Comparing minimum direct gaps across crystals of space group P4/mmm that contain oxygen

Here we have calculated the minimum direct gaps for 7 crystals of space group P4/mmm that contain oxygen, using LAK as the method and VASP as the program, and collected the results in a table. The structures used here were not relaxed with the same method but had been relaxed beforehand with PBE. The mean atomic mass in the table is not a result of the calculations. It follows directly from the chemical formula.

| crystal | minimum direct gap (eV) | mean atomic mass (u) |
|---|---|---|
| Sr2ZrHfO6 | 4.5 | 54.09 |
| KNaTa2O6 | 3.0 | 52.00 |
| RbNaTa2O6 | 2.9 | 56.64 |
| La2YAlO6 | 2.4 | 48.97 |
| LaScAl2O6 | 3.0 | 33.38 |
| SrZr3Pb2O9 | 3.3 | 61.31 |
| CsNaTa2O6 | 2.8 | 61.38 |

Reading down the column, we find that the minimum direct gap is largest for Sr2ZrHfO6, at 4.5 eV, and smallest for La2YAlO6, at 2.4 eV. It is worth checking whether the mean atomic mass and the minimum direct gap are related, but in this table there is no clear connection between them. The series KNaTa2O6 3.0 eV, RbNaTa2O6 2.9 eV, CsNaTa2O6 2.8 eV replaces one element by the next one down its group, and the minimum direct gap decreases with each replacement.